The table lists minimum direct gaps for 13 crystals with the cubic perovskite structure that contain oxygen, calculated with TASK in GPAW. Lattice parameters and atomic positions come from an earlier relaxation with PBEsol. The mean atomic mass follows directly from the formula of each crystal and is not a result of the calculations.

```json
[
  {"crystal": "SrTiO3", "mean atomic mass (u)": 37, "minimum direct gap (eV)": 3.052},
  {"crystal": "CaTiO3", "mean atomic mass (u)": 27, "minimum direct gap (eV)": 3.217},
  {"crystal": "SnPbO3", "mean atomic mass (u)": 75, "minimum direct gap (eV)": 4.221},
  {"crystal": "CaZrO3", "mean atomic mass (u)": 36, "minimum direct gap (eV)": 4.867},
  {"crystal": "HfPbO3", "mean atomic mass (u)": 87, "minimum direct gap (eV)": 3.891},
  {"crystal": "SrZrO3", "mean atomic mass (u)": 45, "minimum direct gap (eV)": 4.889},
  {"crystal": "SrHfO3", "mean atomic mass (u)": 63, "minimum direct gap (eV)": 5.441},
  {"crystal": "KTaO3", "mean atomic mass (u)": 54, "minimum direct gap (eV)": 3.809},
  {"crystal": "BaSnO3", "mean atomic mass (u)": 61, "minimum direct gap (eV)": 2.843},
  {"crystal": "GaBiO3", "mean atomic mass (u)": 65, "minimum direct gap (eV)": 3.046},
  {"crystal": "TiGeO3", "mean atomic mass (u)": 34, "minimum direct gap (eV)": 2.989},
  {"crystal": "BaTiO3", "mean atomic mass (u)": 47, "minimum direct gap (eV)": 2.676},
  {"crystal": "BaZrO3", "mean atomic mass (u)": 55, "minimum direct gap (eV)": 4.625}
]
```

The minimum direct gap is largest for SrHfO3 (5.441 eV) and smallest for BaTiO3 (2.676 eV). No clear relation between minimum direct gap and mean atomic mass is seen in this table. For GaBiO3 and TiGeO3, the minimum direct gap is 3.046 eV and 2.989 eV respectively, nearly the same, whereas the mean atomic mass is 65 u and 34 u. Splitting the table into the 3 crystals that contain zirconium and the rest gives a mean minimum direct gap of 4.794 eV for the first group and 3.518 eV for the second.